**Computed lattice parameter c, density and band gap of selected crystals with the wurtzite structure**

Using PBE as implemented in CP2K, the lattice parameter c, density and band gap of 9 crystals with the wurtzite structure were calculated. The results are shown below.

```
crystal  c (Å)  density (g/cm³)  band gap (eV)
WC       5.974            12.94            0.0
HfN      5.614            10.89            0.0
MoN      6.271             7.62            0.0
HgSe     7.261             7.50            0.0
GeC      5.365             5.69            2.4
LiI      7.428             3.31            4.2
LiBr     6.746             2.78            4.7
LiF      4.892             2.04            7.4
LiCl     6.253             1.68            5.9
```

Moving one element down its group gives the series LiF 7.4 eV, LiCl 5.9 eV, LiBr 4.7 eV, LiI 4.2 eV, and along it the band gap drops with each step. Where the band gap is larger, the density is mostly lower. LiF goes against this trend. Its band gap is larger than that of LiCl, 7.4 eV against 5.9 eV. Yet its density is higher, 2.04 g/cm³ against 1.68 g/cm³. Among the 4 crystals that contain lithium, the band gap averages 5.6 eV, while the others average 0.5 eV.